## Calculated values of shear modulus, bulk modulus and density for crystals that contain palladium

For 19 crystals that contain palladium, the table gives the shear modulus, bulk modulus and density as we calculate them with PET-OMAD-S, using UPET.

```
crystal                shear modulus (GPa)  bulk modulus (GPa)  density (g/cm³)
BaCaPd4Bi4 (I4/mmm)                  17.07                59.1            9.403
CaPd (CsCl type)                     18.71                59.7            5.836
PdPtSe4 (Pca2_1)                     18.88               101.7            8.847
LaPdPb2 (P4/mmm)                     20.48                64.2           10.856
GaAuPdSb (P3m1)                      23.47               106.4           10.545
ZnAl4Ag2Pd (Amm2)                    25.46                98.7            6.593
Mg2AgPdSb2 (P-4m2)                   25.77                68.5            6.522
Li4Ga2CdPd (R3m)                     26.91                57.0            5.418
Pd2PtTe6 (R-3)                       30.68                76.8            9.070
TiPd2PtGe2 (P2/m)                    33.19               160.9           11.122
LiPd (CsCl type)                     34.45                82.2            7.418
ScAlPd2 (Heusler)                    34.76               132.9            7.549
AuPd (P4/mmm)                        36.52               177.3           16.064
PdAsS (P2_13)                        41.79               109.8            6.794
ZrPdSi (half-Heusler)                53.28               138.8            6.835
PdSi (Pnma)                          60.49               158.3            7.688
Pd3PtAs8 (R-3)                       61.13               124.1            8.592
Zn2PdPt (Pmmm)                       64.63               167.5           12.976
PdIr3 (Cu3Au type)                  164.37               329.0           20.083
```

Sorting the rows by bulk modulus shows that the shear modulus mostly grows along with it, so a higher bulk modulus tends to mean a higher shear modulus. PdPtSe4 and Li4Ga2CdPd go against this tendency. The bulk modulus of PdPtSe4 is higher (101.7 GPa against 57.0 GPa), yet its shear modulus is lower (18.88 GPa against 26.91 GPa). PdIr3 has the highest shear modulus in the table, 164.37 GPa, and BaCaPd4Bi4 has the lowest shear modulus, 17.07 GPa.

Calculations like these cannot tell whether every listed crystal can be made, and some exist only on paper.